Below are 8 films that contain oxygen with their minimum direct gap and electron affinity, as calculated in Quantum ESPRESSO 7.5 with LDA.

| crystal | crystal structure | film | minimum direct gap (eV) | electron affinity (eV) |
|---|---|---|---|---|
| LiNbO3(0001) | – | 9 Å, Li at the surface | 4.03 | 2.99 |
| SiO2(110) | C222_1 | 4.3 Å | 5.54 | 3.13 |
| LiTaO3(11-20) | R3c | 7.6 Å | 3.10 | 4.20 |
| In2Si2O7(110) | C2/m | 15.4 Å | 2.70 | 5.10 |
| HfO2(100) | P4_2/nmc | 14.1 Å | 3.85 | 2.17 |
| MgSiO3(001) | Pnma | 4.7 Å | 3.57 | 2.89 |
| TiO2(110) | rutile | 12.9 Å | 2.09 | 5.60 |
| HfTiO4(010) | Pc | 4.9 Å | 3.47 | 4.62 |

There is a rough trend that the minimum direct gap is smaller where the electron affinity is larger. SiO2(110) and HfO2(100) do not follow this. The electron affinity of SiO2(110) is larger (3.13 eV versus 2.17 eV), but its minimum direct gap of 5.54 eV is larger than the 3.85 eV of HfO2(100). Of all crystals in the table, TiO2(110) has the largest electron affinity (5.60 eV) and HfO2(100) the smallest electron affinity (2.17 eV).